### Worked example: mean nearest-neighbour distance and density for crystals of space group R-3

Each row of the table is one of 16 crystals of space group R-3. The columns give mean nearest-neighbour distance and density, calculated with PBE and the program VASP 6.6.1.

```
crystal    mean nearest-neighbour distance (Å)  density (g/cm³)
LiBiF6                                  2.0415              4.6
La2AlFeO6                               2.0319              6.6
NaSbO3                                  2.0809              4.7
MnNiO3                                  1.9358              5.5
GaCuC2O6                                1.4704              4.2
La2ZnNiS6                               2.4474              4.9
La4Zr3O12                               2.1582              6.4
ZnPtF6                                  1.9820              5.9
Ba2ScTaS6                               2.6050              4.7
La2BeSnO6                               2.0325              6.9
InCuC2O6                                1.4897              4.5
HfPdO3                                  2.0810              8.7
NbAg2BiO6                               2.0853              7.7
K2LiOs2O6                               2.1643              5.9
AgSbO3                                  2.0996              6.4
In7CCl12                                2.6024              3.8
```

We look for a trend between the density and the mean nearest-neighbour distance. This table shows none. For HfPdO3 the density is 8.7 g/cm³, the highest value in the table. For In7CCl12 it is 3.8 g/cm³, the lowest value.